Computed formation energy and density for a set of crystals that contain gold

Calculations with PBEsol, carried out in GPAW, gave the formation energy and density of 11 crystals that contain gold shown in the table.

| crystal | structure | formation energy (eV/atom) | density (g/cm³) |
|---|---|---|---|
| CaAuBi | half-Heusler | -0.75 | 9.201 |
| LiAuAsCl | Pmmn | -0.71 | 6.594 |
| Ca3Au8 | Im-3m | -0.50 | 11.717 |
| Ga3AuPt2 | C2 | -0.43 | 12.724 |
| LiLaAu4Ge4 | P4mm | -0.40 | 9.987 |
| Cs3AuGe4 | Pmmn | -0.30 | 5.210 |
| GaAu | Pnma | -0.28 | 12.623 |
| Mg4AuAs3 | P-6m2 | -0.27 | 5.017 |
| Cu3AuO2 | R-3m | -0.23 | 8.408 |
| CoAuSn2 | P-3m1 | -0.19 | 10.809 |
| In2CuAg3Au2 | Pmm2 | 0.02 | 11.923 |

No clear relation between the formation energy and the density was found in this table. The formation energy was highest for In2CuAg3Au2 (0.02 eV/atom) and lowest for CaAuBi (-0.75 eV/atom).